What follows are the calculated band gaps of 8 crystals that contain magnesium. The method was TPSS, and the program was VASP. The atomic positions and cells come from an earlier relaxation with PBEsol. No calculation was needed for the mean atomic mass. The chemical formula fixes it.

| crystal | band gap (eV) | mean atomic mass (u) |
|---|---|---|
| MgCdC2O6 (R-3) | 4.0 | 26 |
| BaNa2MgP2O8 (P-3m1) | 5.3 | 28 |
| MgMoO4 (I4_1/amd) | 3.8 | 31 |
| MgCo3C (Pm-3m) | 0.0 | 43 |
| Mg6SiSn2 (Immm) | 0.0 | 46 |
| Mg2Cd3O5 (I-4m2) | 0.5 | 47 |
| Sr2MgWO6 (Fm-3m) | 3.0 | 48 |
| Mg2PtPb (P6_3/mmc) | 0.0 | 113 |

On average, the band gap is 3.3 eV for the 5 crystals that contain oxygen. For the rest, it is 0.0 eV. Crystals with a larger band gap tend to have a lower mean atomic mass. The tendency does not hold for Sr2MgWO6 and MgCo3C. Of the two, Sr2MgWO6 has the larger band gap, at 3.0 eV compared with 0.0 eV. But its mean atomic mass of 48 u is higher than the 43 u of MgCo3C.